Calculations with PET-OMat-S in UPET 0.3.1 give the density and mean nearest-neighbour distance of the 9 crystals that contain beryllium listed below. Mean atomic masses are given by the formula of each crystal and are not results of the calculations.

| crystal | density (g/cm³) | mean atomic mass (u) | mean nearest-neighbour distance (Å) |
|---|---|---|---|
| Mg2BeCd2HgTe6 (Pm) | 5.2 | 104.05 | 2.71 |
| La2BeSb2Se (P-6m2) | 4.6 | 101.55 | 2.74 |
| BeHg3O4 (I-42m) | 9.6 | 84.35 | 1.91 |
| Zn3BeS4 (P3m1) | 3.7 | 41.67 | 2.26 |
| BeGeP2 (R3m) | 3.4 | 35.90 | 2.22 |
| ZnBe2Al2Cu (Pm) | 4.1 | 33.49 | 2.31 |
| BeAl2C2 (P-3m1) | 2.9 | 17.40 | 2.03 |
| BeF2 (P3_121) | 2.2 | 15.67 | 1.57 |
| Be2C (antifluorite) | 2.5 | 10.01 | 1.88 |

There is a tendency for the mean atomic mass to be higher in crystals whose mean nearest-neighbour distance is larger. Compare ZnBe2Al2Cu with BeHg3O4: a larger mean nearest-neighbour distance for ZnBe2Al2Cu (2.31 Å against 1.91 Å) comes with a lower mean atomic mass (33.49 u against 84.35 u). Not all of these crystals are necessarily accessible. Calculations like these cannot decide that, and some structures exist only on paper.